**Crystals that contain oxygen: band gap and density**

Listed are 17 crystals that contain oxygen and their band gap and density. The calculations used PBEsol and were carried out in VASP 6.6.1. The mean atomic mass is given for reference. It is derived from the formula, not computed.

```
crystal        structure  mean atomic mass (u)  band gap (eV)  density (g/cm³)
AlGa2Au3O6          C2/m                 71.11          0.167             10.1
TaAlO4              C2/c                 45.32          3.236              8.0
Ba2TaBiO6          Fm-3m                 76.06          2.528              8.0
Y2AuO4            I4/mmm                 62.68          0.000              7.8
LaTi2BiO6             Cm                 53.96          0.000              7.4
CdSnO3                Cm                 55.82          0.152              7.4
BaEuV2O6          P4/mmm                 48.72          0.000              7.1
Ba2Zr4SnPbO12       Amm2                 57.87          2.900              6.7
MgZn2HgO4             Pm                 52.46          0.000              6.6
BiPO4           I4_1/amd                 50.66          4.465              6.4
AlCuSn2O6             R3                 42.39          0.000              6.4
AlGaIn2O6          P-3m1                 42.23          1.678              6.2
LaLuYScO6             R3                 54.37          3.903              5.8
HfSi2GeO8         P222_1                 36.27          3.563              5.8
MoO3              P2_1/c                 35.99          1.335              4.5
SrCa2Ti3O9          Amm2                 30.36          2.083              4.4
Sc2AsPO8           I-4m2                 26.98          4.118              4.1
```

- Among these crystals, AlGa2Au3O6 has the highest density (10.1 g/cm³) and Sc2AsPO8 the lowest density (4.1 g/cm³).
- In most pairs of crystals, the one with the higher mean atomic mass also has the higher density.
- Compare Ba2Zr4SnPbO12 with TaAlO4. With 57.87 u against 45.32 u, Ba2Zr4SnPbO12 has the higher mean atomic mass. Its density, however, is lower, at 6.7 g/cm³ against 8.0 g/cm³.
- Ba2Zr4SnPbO12 is less dense than TaAlO4 despite its heavier atoms. Each atom simply takes up more room, 14.4 Å³ against 9.4 Å³.
- The mean density is 7.7 g/cm³ for the 4 crystals that contain aluminium and 6.3 g/cm³ for all others.